Calculated maximum shift of a host atom and maximum atomic spin moment for point defects in crystals that contain gold

The table below lists the maximum shift of a host atom and maximum atomic spin moment of 6 point defects in crystals that contain gold, calculated with PBE in the unnamed plane-wave code.

| crystal | crystal structure | defect | max. shift of a host atom (Å) | max. spin moment of an atom (μB) |
|---|---|---|---|---|
| MnAu2 | I4/mmm | Au-on-Mn antisite, cell of 27 atoms | 0.1 | 3.9 |
| Fe2Ni2CuAu | Pm | Au vacancy, cell of 35 atoms | 0.1 | 2.7 |
| Ti6AgAu | Fm-3m | Ti vacancy, cell of 31 atoms | 0.1 | 0.6 |
| NiAu | R-3m | Ni vacancy, cell of 31 atoms | 0.2 | 0.6 |
| Na6CuAuO4 | Cmmm | Cu vacancy, cell of 47 atoms | 0.2 | 0.3 |
| LiAuS | Fddd | S-on-Au antisite, cell of 24 atoms | 1.1 | 0.2 |

Crystals with a larger maximum atomic spin moment generally had a smaller maximum shift of a host atom. The maximum atomic spin moment ranged from 0.2 μB for the S-on-Au antisite in LiAuS to 3.9 μB for the Au-on-Mn antisite in MnAu2.